## Point defects in crystals that contain oxygen compared by maximum gap near the Fermi level, maximum shift of a host atom and defect formation energy

Below are calculated values of maximum gap near the Fermi level, maximum shift of a host atom and defect formation energy for 9 point defects in crystals that contain oxygen. The calculations used r2SCAN in the unnamed plane-wave code.

| crystal | crystal structure | defect | max. gap near the Fermi level (eV) | max. shift of a host atom (Å) | defect formation energy (eV) |
|---|---|---|---|---|---|
| SrTa2O6 | P4/mmm | Sr interstitial, cell of 37 atoms | 2.970 | 0.1 | −2.619 |
| Mg4Zn3O7 | C2/m | O vacancy (site 4 of 4), cell of 55 atoms | 2.490 | 0.4 | 5.694 |
| LuAsO4 | I4_1/amd | As vacancy, cell of 47 atoms | 2.080 | 1.8 | 9.649 |
| MgZn2O3 | P6_3mc | Zn-on-Mg antisite, cell of 48 atoms | 1.814 | 0.0 | 2.442 |
| MgZn4O5 | R3m | O vacancy (site 4 of 5), cell of 29 atoms | 1.739 | 0.3 | 4.147 |
| Mg2Zn5O7 | R3m | O vacancy (site 6 of 7), cell of 41 atoms | 1.174 | 0.2 | 4.707 |
| WO3 | P6/mmm | O vacancy (site 2 of 2), cell of 23 atoms | 1.172 | 0.1 | 1.321 |
| Cu3AgO2 | R-3m | Ag vacancy, cell of 23 atoms | 1.054 | 0.2 | 0.640 |
| LaBi2IO4 | P4/mmm | Xe interstitial, cell of 33 atoms | 0.267 | 2.3 | 6.461 |

A higher defect formation energy usually goes with a larger maximum shift of a host atom here. This is a tendency, not a strict rule. The Zn-on-Mg antisite in MgZn2O3 and the Ag vacancy in Cu3AgO2 do not fit the tendency. The defect formation energy is 2.442 eV for the Zn-on-Mg antisite in MgZn2O3 and 0.640 eV for the Ag vacancy in Cu3AgO2. The maximum shift of a host atom is 0.0 Å for the Zn-on-Mg antisite in MgZn2O3 and 0.2 Å for the Ag vacancy in Cu3AgO2, so the maximum shift of a host atom of the Zn-on-Mg antisite in MgZn2O3 is smaller. The highest defect formation energy here is 9.649 eV, for the As vacancy in LuAsO4. The lowest is −2.619 eV, for the Sr interstitial in SrTa2O6.